The table lists the minimum direct gap and ionisation energy of 6 films that contain sulfur, calculated with WC in SIESTA. The structures had been relaxed with r2SCAN before these calculations.

```json
[
  {"crystal": "MgCd2S3(100)", "crystal structure": "Pmn2_1", "film": "8.2 Å", "minimum direct gap (eV)": 2.30, "ionisation energy (eV)": 6.19},
  {"crystal": "Cd6TeS5(100)", "crystal structure": "C2", "film": "18.9 Å", "minimum direct gap (eV)": 1.20, "ionisation energy (eV)": 5.56},
  {"crystal": "TaAgS3(110)", "crystal structure": "Cmcm", "film": "9.7 Å", "minimum direct gap (eV)": 0.27, "ionisation energy (eV)": 5.45},
  {"crystal": "ZnIn4P4S(11-20)", "crystal structure": "R3m", "film": "8.2 Å", "minimum direct gap (eV)": 1.40, "ionisation energy (eV)": 5.25},
  {"crystal": "Mg2SnS3(10-10)", "crystal structure": "P-3m1", "film": "13.1 Å", "minimum direct gap (eV)": 1.19, "ionisation energy (eV)": 4.17},
  {"crystal": "BaS(11-20)", "crystal structure": "NiAs type", "film": "10.9 Å", "minimum direct gap (eV)": 1.64, "ionisation energy (eV)": 3.58}
]
```

Compared across the table, minimum direct gap and ionisation energy follow no evident pattern. For Cd6TeS5(100) and Mg2SnS3(10-10), the minimum direct gap is almost the same, 1.20 eV and 1.19 eV, whereas the ionisation energy is clearly different, 5.56 eV and 4.17 eV.